This report covers 12 crystals of three elements. Their mean nearest-neighbour distance and maximum zone-centre phonon frequency without LO shift were obtained from PBE calculations carried out in GPAW 26.7.0 and are given in the following table.

```
crystal   structure  mean nearest-neighbour distance (Å)  max. phonon at Γ, no LO shift (cm⁻¹)
Si2N2O       Cmc2_1                               1.6852                               1036.02
MgPbS2          R3m                               2.5658                                316.03
Al4CuRh        I422                               2.5691                                339.22
CaClF        P4/nmm                               2.5770                                325.83
ZrMoSi         Fmmm                               2.6375                                423.79
HgCdSe2        P3m1                               2.6919                                169.58
BaSrSi4       P-3m1                               2.7117                                397.61
GeSn2S3       P-3m1                               2.8301                                230.44
Li2AlTl     Heusler                               2.8733                                311.37
NaBiSe2      P4/mmm                               2.9016                                207.35
BaAu2Se2     I4/mmm                               2.9423                                139.24
KAuBr2        P-3m1                               3.0446                                131.67
```

A higher maximum zone-centre phonon frequency without LO shift is, for the most part, accompanied by a smaller mean nearest-neighbour distance. ZrMoSi and MgPbS2 form an exception: the higher maximum zone-centre phonon frequency without LO shift belongs to ZrMoSi (423.79 cm⁻¹, compared with 316.03 cm⁻¹), whereas its mean nearest-neighbour distance (2.6375 Å) is larger than that of MgPbS2 (2.5658 Å). For the 3 entries that contain silicon, the mean maximum zone-centre phonon frequency without LO shift amounts to 619.14 cm⁻¹, as against 241.19 cm⁻¹ for the remainder.